The table lists substitution energy, maximum atomic spin moment and maximum gap near the Fermi level for 17 sulfur-doped crystals, calculated with PBEsol in GPAW.

\begin{tabular}{lrrrrr}
\hline
crystal & crystal structure & defect & substitution energy (eV) & max. spin moment of an atom (μB) & max. gap near the Fermi level (eV) \\
\hline
LiCl & Immm & S-doped, +1.5\% biaxial strain in the (110) plane, cell of 54 atoms & 3.4 & 0.40 & 4.883 \\
NaF & rock salt & S-doped, cell of 32 atoms & 6.4 & 0.43 & 4.117 \\
Cs2BrCl & P4/mmm & S-doped, +1.2\% biaxial strain in the (001) plane, cell of 32 atoms & 3.2 & 0.42 & 3.715 \\
CsCl & rock salt & S-doped, cell of 32 atoms & 3.5 & 0.43 & 3.690 \\
Ba2HF3 & R3m & S-doped, cell of 24 atoms & 5.8 & 0.22 & 3.585 \\
MgF2 & rutile & S-doped, cell of 24 atoms & 6.7 & 0.46 & 3.493 \\
Rb2IBr & P4/mmm & S-doped, cell of 32 atoms & 2.8 & 0.42 & 3.441 \\
Cs2IBr & I4/mmm & S-doped, −0.8\% biaxial strain in the (001) plane, cell of 32 atoms & 3.2 & 0.41 & 3.358 \\
KZn2BCl2O3 & R32 & S-doped, cell of 36 atoms & 3.2 & 0.42 & 3.213 \\
Sr2H2BrCl & P4mm & S-doped, cell of 24 atoms & 2.8 & 0.28 & 2.702 \\
Sr2BBrN2 & R-3m & S-doped, cell of 24 atoms & 2.1 & 0.09 & 2.573 \\
BaSrI2F2 & P2\_1/m & S-doped, cell of 24 atoms & 5.1 & 0.34 & 2.495 \\
CsAgBr2 & Cmcm & S-doped, cell of 32 atoms & 1.5 & 0.13 & 1.784 \\
CsICl2 & R-3m & S-doped, cell of 32 atoms & 1.9 & 0.36 & 1.611 \\
Ba2PCl & R-3m & S-doped, cell of 28 atoms & 1.4 & 0.05 & 0.990 \\
Rb2AgMoCl6 & Fm-3m & S-doped, cell of 30 atoms & 1.3 & 2.29 & 0.634 \\
Cs2ReCl6 & Fm-3m & S-doped, cell of 36 atoms & 1.5 & 2.13 & 0.514 \\
\hline
\end{tabular}

No clear link between substitution energy and maximum atomic spin moment appears here. The maximum atomic spin moment is largest for S-doped Rb2AgMoCl6, at 2.29 μB, and smallest for S-doped Ba2PCl, at 0.05 μB.

Defect energies are for neutral defects, with atoms exchanged with the pure elements.